## Computed values of maximum zone-centre phonon frequency without LO shift, elastic constant C44 and volume per atom across crystals of space group P4/mbm

Calculations with PET-OMat-S in UPET 0.3.1 were carried out for 8 crystals of space group P4/mbm. The table gives the resulting maximum zone-centre phonon frequency without LO shift, elastic constant C44 and volume per atom.

\begin{tabular}{lrrr}
\hline
crystal & max. phonon at Γ, no LO shift (cm⁻¹) & C44 (GPa) & volume per atom (Å³) \\
\hline
Ti2CrB2 & 716.64 & 182.59 & 10.716 \\
Ti2PtSi2 & 474.27 & 101.32 & 14.898 \\
Ga2Mo3 & 312.72 & 120.72 & 15.385 \\
TiTa2Si2 & 475.66 & 138.31 & 15.591 \\
Ga3Ge2 & 193.53 & 19.11 & 20.099 \\
Li2Sc2Sn & 464.95 & 25.65 & 20.180 \\
Sc2Al2Sn & 372.62 & 56.66 & 20.837 \\
La2Ni2Sn & 145.74 & 27.56 & 22.524 \\
\hline
\end{tabular}

No crystal in the table exceeds the elastic constant C44 of Ti2CrB2, which is 182.59 GPa, and none falls below that of Ga3Ge2, which is 19.11 GPa. Crystals with a higher elastic constant C44 tend to have a higher maximum zone-centre phonon frequency without LO shift as well, although the relation is not strict. The tendency does not hold for Ga2Mo3 and Li2Sc2Sn: with 120.72 GPa the elastic constant C44 of Ga2Mo3 is higher than the 25.65 GPa of Li2Sc2Sn, while the maximum zone-centre phonon frequency without LO shift of Ga2Mo3, 312.72 cm⁻¹, is lower than that of Li2Sc2Sn, 464.95 cm⁻¹. Averaged over the 3 crystals that contain titanium, the elastic constant C44 is 140.74 GPa. For the others, the average is 49.94 GPa.